Here we have 10 crystals of space group P6_3/mmc. For each one, the mean nearest-neighbour distance and density of states near the Fermi level were calculated with revPBE in GPAW 26.7.0.

| crystal | mean nearest-neighbour distance (Å) | DOS within 0.2 eV of the Fermi level (states/eV per atom) |
|---|---|---|
| TiC | 2.10 | 0.127 |
| NbC | 2.14 | 0.468 |
| TaC | 2.15 | 0.450 |
| Ni2Ge | 2.41 | 0.644 |
| TaGe | 2.57 | 0.856 |
| BeInAs | 2.60 | 0.228 |
| Ti2Ga | 2.67 | 1.220 |
| ZrAs | 2.72 | 0.331 |
| Al | 2.86 | 0.414 |
| Ag | 2.95 | 0.284 |

Ti2Ga has the highest density of states near the Fermi level here, 1.220 states/eV per atom. TiC has the lowest, 0.127 states/eV per atom. The mean nearest-neighbour distance and the density of states near the Fermi level do not track each other here. Knowing one tells you little about the other. Take TaGe and BeInAs. The mean nearest-neighbour distance barely differs, 2.57 Å versus 2.60 Å. The density of states near the Fermi level does differ, 0.856 states/eV per atom versus 0.228 states/eV per atom.